Below are the volume per atom, density and c/a ratio of 13 crystals that contain iron. All values come from calculations with PBEsol in the unnamed code.

| crystal | structure | volume per atom (Å³) | density (g/cm³) | c/a |
|---|---|---|---|---|
| KFe2Se2 | I4/mmm | 19.8 | 5.2 | 3.983 |
| KFe2As2 | I4/mmm | 18.8 | 5.3 | 3.765 |
| FeAgSe2 | R-3m | 17.3 | 7.7 | 6.399 |
| NaFeAs | P4/nmm | 17.1 | 5.0 | 1.775 |
| LaFeAsO | P4/nmm | 16.7 | 7.1 | 2.137 |
| LaFePO | P4/nmm | 15.8 | 6.4 | 2.157 |
| CaFe2As2 | I4/mmm | 15.7 | 6.4 | 2.593 |
| LiFeAs | P4/nmm | 14.0 | 5.4 | 1.624 |
| LiFeP | P4/nmm | 12.9 | 4.0 | 1.597 |
| Fe2As | P4/nmm | 12.2 | 8.4 | 1.615 |
| Fe3Ge | P6_3/mmc | 11.5 | 8.7 | 0.819 |
| Fe8N | I4/mmm | 10.6 | 8.0 | 1.103 |
| Fe2B | I4/mcm | 8.6 | 7.9 | 0.834 |

The volume per atom and the c/a ratio tend to rise together: crystals with a larger volume per atom mostly show a larger c/a ratio. With a volume per atom of 17.1 Å³, NaFeAs exceeds CaFe2As2 (15.7 Å³) in this respect, yet the c/a ratio of NaFeAs, 1.775, is smaller than that of CaFe2As2, 2.593. With a volume per atom of 17.3 Å³ for FeAgSe2 and 17.1 Å³ for NaFeAs, the two are almost alike in this respect, while their c/a ratios of 6.399 and 1.775 differ clearly. At 6.399, the c/a ratio of FeAgSe2 is the largest in the set. That of Fe3Ge, 0.819, is the smallest.